## Crystals of space group Pm-3m, bulk modulus and entropy at 298 K

Listed below are bulk modulus and entropy at 298 K of 16 crystals of space group Pm-3m. All values were calculated with PBEsol using VASP.

```json
[
  {"crystal": "Rb3KI4", "bulk modulus (GPa)": 11.33, "entropy at 298 K (J/(K·mol of atoms))": 57.95},
  {"crystal": "K4Br3Cl", "bulk modulus (GPa)": 16.12, "entropy at 298 K (J/(K·mol of atoms))": 46.90},
  {"crystal": "Ba4TeSe3", "bulk modulus (GPa)": 37.55, "entropy at 298 K (J/(K·mol of atoms))": 47.31},
  {"crystal": "CaPb3Te4", "bulk modulus (GPa)": 44.17, "entropy at 298 K (J/(K·mol of atoms))": 51.38},
  {"crystal": "LaPb3Te4", "bulk modulus (GPa)": 46.21, "entropy at 298 K (J/(K·mol of atoms))": 53.66},
  {"crystal": "BaSr3S4", "bulk modulus (GPa)": 51.17, "entropy at 298 K (J/(K·mol of atoms))": 35.78},
  {"crystal": "Ag4BrCl3", "bulk modulus (GPa)": 55.79, "entropy at 298 K (J/(K·mol of atoms))": 48.99},
  {"crystal": "BaCa3S4", "bulk modulus (GPa)": 56.00, "entropy at 298 K (J/(K·mol of atoms))": 32.95},
  {"crystal": "La4PTe3", "bulk modulus (GPa)": 66.34, "entropy at 298 K (J/(K·mol of atoms))": 42.45},
  {"crystal": "La3YAs4", "bulk modulus (GPa)": 73.00, "entropy at 298 K (J/(K·mol of atoms))": 37.87},
  {"crystal": "Y4AsP3", "bulk modulus (GPa)": 89.13, "entropy at 298 K (J/(K·mol of atoms))": 28.95},
  {"crystal": "Ca3CdF8", "bulk modulus (GPa)": 92.62, "entropy at 298 K (J/(K·mol of atoms))": 24.24},
  {"crystal": "SrCa3O4", "bulk modulus (GPa)": 108.73, "entropy at 298 K (J/(K·mol of atoms))": 22.77},
  {"crystal": "Sc3TiN4", "bulk modulus (GPa)": 233.72, "entropy at 298 K (J/(K·mol of atoms))": 14.77},
  {"crystal": "Zr4CN3", "bulk modulus (GPa)": 262.30, "entropy at 298 K (J/(K·mol of atoms))": 17.81},
  {"crystal": "ZrTi3N4", "bulk modulus (GPa)": 285.67, "entropy at 298 K (J/(K·mol of atoms))": 16.61}
]
```

Bulk modulus ranges from 11.33 GPa for Rb3KI4 to 285.67 GPa for ZrTi3N4. Broadly, bulk modulus falls as entropy at 298 K rises. LaPb3Te4 and K4Br3Cl go against this tendency. The entropy at 298 K of LaPb3Te4 is 53.66 J/(K·mol of atoms) and that of K4Br3Cl is 46.90 J/(K·mol of atoms), but the bulk modulus of LaPb3Te4, 46.21 GPa, is higher than that of K4Br3Cl, 16.12 GPa. Bulk modulus values of 66.34 GPa for La4PTe3 and 51.17 GPa for BaSr3S4 give another exception: the bulk modulus of La4PTe3 is higher, although its entropy at 298 K is higher (42.45 J/(K·mol of atoms) against 35.78 J/(K·mol of atoms)). Split by whether they contain nitrogen, the crystals give mean bulk moduli of 260.56 GPa for the 3 that do and 57.55 GPa for the others.